Below are 14 crystals of space group R-3m. Their formation energy and volume per atom were calculated with PBE. The program was Quantum ESPRESSO. The mean atomic mass was not calculated. It is taken from the formula.

```json
[
  {"crystal": "Li7Cu2N3", "formation energy (eV/atom)": -0.3468, "volume per atom (Å³)": 10.9, "mean atomic mass (u)": 18.14},
  {"crystal": "TiW", "formation energy (eV/atom)": 0.2558, "volume per atom (Å³)": 16.6, "mean atomic mass (u)": 115.85},
  {"crystal": "Co3Rh", "formation energy (eV/atom)": 0.0681, "volume per atom (Å³)": 12.0, "mean atomic mass (u)": 69.93},
  {"crystal": "CoRuSi4", "formation energy (eV/atom)": -0.3530, "volume per atom (Å³)": 14.0, "mean atomic mass (u)": 45.39},
  {"crystal": "Al4Ni", "formation energy (eV/atom)": -0.1787, "volume per atom (Å³)": 14.9, "mean atomic mass (u)": 33.32},
  {"crystal": "Sn5Se3S2", "formation energy (eV/atom)": -0.4310, "volume per atom (Å³)": 26.7, "mean atomic mass (u)": 89.46},
  {"crystal": "Zn2Cu3", "formation energy (eV/atom)": -0.0071, "volume per atom (Å³)": 12.8, "mean atomic mass (u)": 64.28},
  {"crystal": "LiCuH2", "formation energy (eV/atom)": -0.1165, "volume per atom (Å³)": 9.0, "mean atomic mass (u)": 18.13},
  {"crystal": "MoB2", "formation energy (eV/atom)": -0.4483, "volume per atom (Å³)": 9.2, "mean atomic mass (u)": 39.19},
  {"crystal": "Fe5Co3Pt2", "formation energy (eV/atom)": -0.0552, "volume per atom (Å³)": 12.7, "mean atomic mass (u)": 84.62},
  {"crystal": "Ni3IrSi8", "formation energy (eV/atom)": -0.3856, "volume per atom (Å³)": 14.0, "mean atomic mass (u)": 49.41},
  {"crystal": "B4C3", "formation energy (eV/atom)": 0.2282, "volume per atom (Å³)": 6.3, "mean atomic mass (u)": 11.32},
  {"crystal": "TlCd3", "formation energy (eV/atom)": 0.0415, "volume per atom (Å³)": 25.1, "mean atomic mass (u)": 135.40},
  {"crystal": "Hf4WC5", "formation energy (eV/atom)": -0.7928, "volume per atom (Å³)": 12.1, "mean atomic mass (u)": 95.79}
]
```

The largest volume per atom in the table belongs to Sn5Se3S2, at 26.7 Å³. The smallest belongs to B4C3, at 6.3 Å³. As a rule, a higher mean atomic mass goes with a larger volume per atom in this table. Not every pair follows the trend. For Co3Rh, the mean atomic mass is 69.93 u and the volume per atom is 12.0 Å³. For Al4Ni, they are 33.32 u and 14.9 Å³. So Co3Rh has the higher mean atomic mass but the smaller volume per atom.